Below are 13 films with (11-20) faces. For each, the table gives ionisation energy, minimum direct gap and surface energy as calculated with PBE+D3(BJ) in CP2K 2026.2.

| crystal | crystal structure | film | ionisation energy (eV) | minimum direct gap (eV) | surface energy (J/m²) |
|---|---|---|---|---|---|
| GeSnPbC(11-20) | R3m | 4.1 Å | 4.66 | 0.6 | 0.695 |
| InN(11-20) | wurtzite | 7.1 Å | 5.44 | 0.6 | 1.530 |
| CaCd2P2(11-20) | P-3m1 | 8.6 Å | 4.31 | 0.7 | 1.031 |
| GaAlSb2(11-20) | R3m | 8.8 Å | 4.61 | 1.0 | 0.699 |
| Si2GeC(11-20) | R3m | 3.5 Å | 4.89 | 1.1 | 1.067 |
| CdSiAs2(11-20) | R3m | 4.1 Å | 5.29 | 1.1 | 0.389 |
| AlGaInSb3(11-20) | P3m1 | 4.4 Å | 4.83 | 1.3 | 0.527 |
| AlGaBiAs(11-20) | R3m | 4.3 Å | 4.88 | 1.5 | 0.489 |
| RbLuSe2(11-20) | R-3m | 6.2 Å | 3.94 | 1.5 | 0.779 |
| CaCdAsBr(11-20) | P-6m2 | 9.6 Å | 4.46 | 1.5 | 0.190 |
| Al2AsP(11-20) | R3m | 3.9 Å | 5.78 | 2.2 | 0.881 |
| ZnCdSeS(11-20) | R3m | 4.1 Å | 5.93 | 2.2 | 0.462 |
| NaLaO2(11-20) | R-3m | 7.2 Å | 3.65 | 2.5 | 1.278 |

There is no clear link between minimum direct gap and surface energy here.